### Calculated density of states near the Fermi level, volume per atom, phonon-limited resistivity at 300 K and electron mean free path at 300 K for crystals that contain boron

The table lists density of states near the Fermi level, volume per atom, phonon-limited resistivity at 300 K and electron mean free path at 300 K for 12 crystals that contain boron. All values were calculated with PBEsol in the unnamed plane-wave code.

```
crystal	structure	DOS within 0.2 eV of the Fermi level (states/eV per atom)	volume per atom (Å³)	resistivity from phonons at 300 K (μΩ cm)	electron mean free path at 300 K (nm)
HfB	rock salt	0.532	13.71	9	9
TaB	Cmcm	0.205	11.10	9	18
Hf2BC	R-3m	0.382	12.92	10	12
ZrB	rock salt	0.577	14.37	10	8
WB2	R-3m	0.299	9.05	11	8
TiB	Cmcm	0.532	10.38	14	7
YNiBC	P4/nmm	0.193	11.77	16	17
Hf4BN3	Pm-3m	0.280	11.88	18	8
HfB	Cmcm	0.556	12.67	19	6
ScRh3B	Pm-3m	0.625	13.49	25	6
LaRh3B2	P6/mmm	0.510	13.36	29	5
RuB2	Pmmn	0.210	8.84	30	8
```

A longer electron mean free path at 300 K mostly goes with a lower phonon-limited resistivity at 300 K in this table. An example that breaks the trend is YNiBC, whose electron mean free path at 300 K of 17 nm is longer than the 8 nm of ZrB, but whose phonon-limited resistivity at 300 K of 16 μΩ cm is higher than the 10 μΩ cm of ZrB. For electron mean free path at 300 K, the top value is 18 nm, for TaB. The bottom value is 5 nm, for LaRh3B2.